## Calculated defect formation energy, maximum shift of a host atom and outward shift of the neighbours of point defects in crystals that contain tungsten

Using MACE-MPA-0+D3(BJ) in MACE, we obtained the defect formation energy, maximum shift of a host atom and outward shift of the neighbours of 7 point defects in crystals that contain tungsten. The table shows them.

```
crystal     crystal structure                                                     defect  defect formation energy (eV)  max. shift of a host atom (Å)  mean outward shift of neighbours (Å)
W3MoSe3S5                P3m1           Se-on-W antisite (site 2 of 3), cell of 36 atoms                          4.35                          0.199                                  0.09
WMo3Se2S6               P-6m2                  S vacancy (site 2 of 3), cell of 35 atoms                          3.01                          0.157                                  0.02
W2Mo2SeS7                  Pm  W-on-Mo antisite (next to 5 S and 1 Se), cell of 24 atoms                          0.14                          0.036                                  0.00
WSeS                        –                        Se vacancy, sheet, cell of 35 atoms                          2.37                          0.177                                 −0.03
W2Mo2Se7S                  Cm           S-on-Se antisite (site 5 of 7), cell of 24 atoms                         −0.40                          0.051                                 −0.04
W2Mo2TeSe7               P3m1                  W vacancy (site 2 of 2), cell of 35 atoms                          3.03                          0.188                                 −0.10
W4TeSe7                    Pm                 Se vacancy (site 4 of 7), cell of 23 atoms                          3.14                          0.295                                 −0.19
```

The defect formation energy ranges from −0.40 eV for the S-on-Se antisite in W2Mo2Se7S to 4.35 eV for the Se-on-W antisite in W3MoSe3S5. A trend links the two properties. When the maximum shift of a host atom is larger, the defect formation energy is usually higher as well. The Se vacancy in WSeS and the S vacancy in WMo3Se2S6 go against this trend. The maximum shift of a host atom of the Se vacancy in WSeS is larger (0.177 Å against 0.157 Å). Yet its defect formation energy is lower: 2.37 eV against 3.01 eV.